I've put the formation energy and mean nearest-neighbour distance of 17 crystals that contain strontium into the table below. The figures come from LDA calculations run in SIESTA.

```
crystal        structure  formation energy (eV/atom)  mean nearest-neighbour distance (Å)
SrAg3AuSb2           R3m                     -0.2937                                2.847
Sr2ZrHfO6           I4/m                     -3.8572                                2.153
Sr2ZrHfO6         P4/mcc                     -3.9244                                2.154
SrCu2Ge2          I4/mmm                     -0.4171                                2.582
SrZrN2              R-3m                     -1.9786                                2.339
SrSc2B2O7            R32                     -3.3785                                1.591
SrPdAs          P6_3/mmc                     -1.0261                                2.723
Sr2TaBiO6           Pmm2                     -2.8198                                2.080
Sr3Ga2Cl2O5       I4/mmm                     -2.8472                                2.250
SrRh2        cubic Laves                     -0.3050                                2.829
SrCu2As2           P-3m1                     -0.3808                                2.522
SrGe2          CdI2 type                     -0.6283                                2.744
Sr2TaInO6          Fm-3m                     -3.1044                                2.148
Sr2LiAuO4         P4/mmm                     -2.3765                                2.137
Sr2TiRuO6         P4/mmm                     -3.0339                                2.080
Sr2TiSnO6           C2/m                     -3.1732                                2.059
Sr2TaAlO6          Fm-3m                     -3.6082                                2.065
```

If you compare two crystals, the one with the higher formation energy usually has the larger mean nearest-neighbour distance as well. The trend breaks down for Sr2TaBiO6 and Sr2ZrHfO6 (P4/mcc). Although Sr2TaBiO6 has the higher formation energy of the two (-2.8198 eV/atom and -3.9244 eV/atom), its mean nearest-neighbour distance is smaller than that of Sr2ZrHfO6 (P4/mcc) (2.080 Å and 2.154 Å).

The formation energy is highest for SrAg3AuSb2, at -0.2937 eV/atom, and lowest for Sr2ZrHfO6 (P4/mcc), at -3.9244 eV/atom. The mean formation energy is -3.2123 eV/atom for the 10 crystals that contain oxygen and -0.7185 eV/atom for all the others.